We report the bulk moduli of 14 crystals of three elements, calculated at the PBE level with the unnamed plane-wave code. Mean atomic masses are taken from the chemical formulas rather than from the calculations.

```
crystal                    bulk modulus (GPa)  mean atomic mass (u)
CoPtO2 (R-3m)                             226                 71.50
HgCr2O4 (spinel)                          159                 52.65
CsPbF3 (cubic perovskite)                  39                 79.42
ZrTeSe (P4/nmm)                            57                 99.27
CdSiAs2 (I-42d)                            59                 72.58
Ca2ZnN2 (I4/mmm)                           78                 34.71
ZnAl2O4 (spinel)                          188                 26.19
K2PtCl6 (Fm-3m)                            12                 54.00
RbZnF3 (cubic perovskite)                  68                 41.57
GaAsO4 (P3_121)                            34                 34.77
Ta2GaC (P6_3/mmc)                         195                110.91
CuInS2 (chalcopyrite)                      65                 60.62
MgAl2O4 (spinel)                          181                 20.32
LaOF (P4/nmm)                             104                 57.97
```

The mean atomic mass does not follow the bulk modulus in any obvious way here. The bulk modulus ranges from 12 GPa for K2PtCl6 to 226 GPa for CoPtO2. The mean bulk modulus comes to 149 GPa across the 6 crystals that contain oxygen, and to 72 GPa across the others.